The ionisation energy, surface energy and band gap of films with (100) faces

The table below lists the ionisation energy, surface energy and band gap of 11 films with (100) faces, which we calculate with PBEsol in VASP 6.6.1.

```
crystal         crystal structure    film  ionisation energy (eV)  surface energy (J/m²)  band gap (eV)
NaMgF3(100)                  Pnma   8.2 Å                    8.06                    0.7           5.85
TiGeO4(100)                  Imm2   3.7 Å                    8.11                    0.4           3.75
BiVO4(100)               I4_1/amd  11.0 Å                    7.45                    0.3           2.47
MgGeO3(100)                  Pnma  10.3 Å                    6.38                    1.4           2.11
Li3PS4(100)                 I-42m   8.3 Å                    5.75                    0.5           2.05
MgZn2O3(100)               Cmc2_1  14.6 Å                    6.41                    1.1           1.72
Sc3InN4(100)               I4/mmm   4.5 Å                    3.97                    1.1           1.35
Al2GaSb3(100)                Imm2   4.4 Å                    5.05                    0.5           1.28
Sr4Sb2O(100)               I4/mmm   4.9 Å                    3.08                    0.6           0.83
Al3As2P(100)                I-4m2   9.9 Å                    5.42                    0.9           0.71
Ga3In2Sb5(100)               Imm2   8.9 Å                    4.59                    0.5           0.61
```

The band gap is largest for NaMgF3(100), at 5.85 eV, and smallest for Ga3In2Sb5(100), at 0.61 eV. The table shows a general tendency for the band gap to increase along with the ionisation energy, although not in every case. Compared with Sc3InN4(100), Al3As2P(100) has a higher ionisation energy, 5.42 eV against 3.97 eV, but a band gap that is smaller, 0.71 eV against 1.35 eV.